We calculated minimum direct gaps for 11 crystals that contain indium. The runs used HSE06 in VASP 6.6.1. Results are in the table. The input structures had already been relaxed using r2SCAN. The mean atomic mass is not a calculated result. It follows from the formula.

\begin{tabular}{lrrr}
\hline
crystal & structure & minimum direct gap (eV) & mean atomic mass (u) \\
\hline
InBPN & P3m1 & 0.70 & 43 \\
Sc2AlIn3N6 & Pm & 2.91 & 45 \\
Al3GaIn2P6 & P3m1 & 2.01 & 47 \\
YScIn2N4 & Cm & 2.32 & 52 \\
Cs2InAgF6 & Fm-3m & 4.11 & 60 \\
Ga2In3P5 & C2 & 1.84 & 64 \\
MgIn2Se4 & I-42m & 2.00 & 81 \\
GaInAu2S4 & I-42m & 0.49 & 88 \\
GaIn4As5 & Imm2 & 0.49 & 90 \\
In6Se7 & P2\_1/m & 0.50 & 96 \\
In4SbAs3 & Cm & 0.24 & 101 \\
\hline
\end{tabular}

- The minimum direct gap ranges from 0.24 eV for In4SbAs3 to 4.11 eV for Cs2InAgF6.
- Sorting by mean atomic mass roughly reverses the order by minimum direct gap. A higher mean atomic mass mostly means a smaller minimum direct gap.
- Cs2InAgF6 and InBPN go against this. Cs2InAgF6 has the higher mean atomic mass (60 u against 43 u), yet its minimum direct gap is larger: 4.11 eV against 0.70 eV.